## Computed bulk modulus, density and mean nearest-neighbour distance for crystals of space group Imm2

Using PBE in VASP, bulk modulus, density and mean nearest-neighbour distance were calculated for 13 crystals of space group Imm2, and the table gives the results. Only the formula is needed for the mean atomic mass, so this column is not a calculated result.

| crystal | bulk modulus (GPa) | density (g/cm³) | mean nearest-neighbour distance (Å) | mean atomic mass (u) |
|---|---|---|---|---|
| Ga2InSb3 | 42 | 5.346 | 2.718 | 103 |
| Al2GaP3 | 81 | 2.873 | 2.383 | 36 |
| AlGa3InSb5 | 44 | 5.084 | 2.717 | 96 |
| Cd2HgTe3 | 35 | 6.135 | 2.869 | 135 |
| Al5P4N | 92 | 2.468 | 2.198 | 27 |
| Cd2HgS3 | 53 | 5.469 | 2.574 | 87 |
| MgZn4Te4Se | 43 | 4.975 | 2.646 | 88 |
| TaNbSb2 | 131 | 10.032 | 2.803 | 129 |
| TaVP2 | 185 | 8.317 | 2.443 | 73 |
| Ga2InN3 | 151 | 6.271 | 1.999 | 49 |
| Hg3Te2Se | 36 | 7.450 | 2.775 | 156 |
| Ga2InP3 | 70 | 4.254 | 2.412 | 58 |
| Ga2InAs3 | 56 | 5.175 | 2.517 | 80 |

In most cases, the bulk modulus is lower where the mean atomic mass is higher. Against the trend, the bulk modulus of TaNbSb2 (131 GPa) is higher than that of Cd2HgS3 (53 GPa), even though the mean atomic mass of TaNbSb2 is higher, 129 u against 87 u.

Taking the 3 crystals that contain tellurium as one group, their mean bulk modulus is 38 GPa, against 90 GPa for the rest. Of the crystals in the table, TaVP2 has the highest bulk modulus, 185 GPa, and Cd2HgTe3 the lowest bulk modulus, 35 GPa.